### Calculated minimum direct gaps for crystals that contain cadmium

Listed are 7 crystals that contain cadmium with their minimum direct gaps, as calculated with HSE06 in VASP. The calculations use structures relaxed with r2SCAN. The mean atomic mass column follows directly from each formula and was not calculated.

```
crystal     structure  minimum direct gap (eV)  mean atomic mass (u)
Cd2TeS            R3m                    0.887                  96.1
BeCdHgSe3        P3m1                    1.163                  93.2
ZnCd2Se3           Cc                    1.750                  87.9
NaCdSb           Pnma                    0.661                  85.7
Zn3Cd2SeS4        R3m                    2.345                  62.8
Zn3CdS4         P-43m                    2.959                  54.6
CaCdO2         P4/mmm                    2.700                  46.1
```

Of the crystals listed, Zn3CdS4 has the largest minimum direct gap (2.959 eV) and NaCdSb the smallest minimum direct gap (0.661 eV). In most cases, the mean atomic mass decreases as the minimum direct gap increases. BeCdHgSe3 departs from this. Its minimum direct gap is larger than that of NaCdSb (1.163 eV against 0.661 eV), yet its mean atomic mass is higher (93.2 u against 85.7 u). Separating the 3 crystals that contain zinc gives a mean minimum direct gap of 2.351 eV for them and 1.353 eV for the rest.